### Maximum zone-centre phonon frequency without LO shift, minimum optical phonon frequency and bulk modulus for a set of crystals that contain platinum

The table below lists the maximum zone-centre phonon frequency without LO shift, minimum optical phonon frequency and bulk modulus of 13 crystals that contain platinum, all calculated with PBE in the unnamed code.

```
crystal	structure	max. phonon at Γ, no LO shift (cm⁻¹)	min. optical phonon at Γ (cm⁻¹)	bulk modulus (GPa)
TiPtSi	Pnma	433	73.9	188.7
NiPtW2	Pmmm	213	83.9	274.4
Al2Pt	I4/mmm	424	146.4	145.1
Pt2Si	antifluorite	314	154.1	208.8
LuPtBi	half-Heusler	120	111.9	91.9
NiPtSi	P3m1	369	91.3	166.6
LaAl3Pt	I4mm	327	75.4	91.8
ZrPtSi	Pnma	371	75.3	183.9
In4AuPt	R-3m	133	40.5	68.8
Pt3Ru5	Pmm2	216	69.4	284.8
Au7Pt	Fm-3m	148	53.4	152.7
Ni3Pt	Cu3Au type	247	150.3	205.8
LaPtBi	half-Heusler	126	80.4	77.7
```

No clear trend links the minimum optical phonon frequency to the bulk modulus in this set of results. The minimum optical phonon frequency ranges from 40.5 cm⁻¹ for In4AuPt up to 154.1 cm⁻¹ for Pt2Si.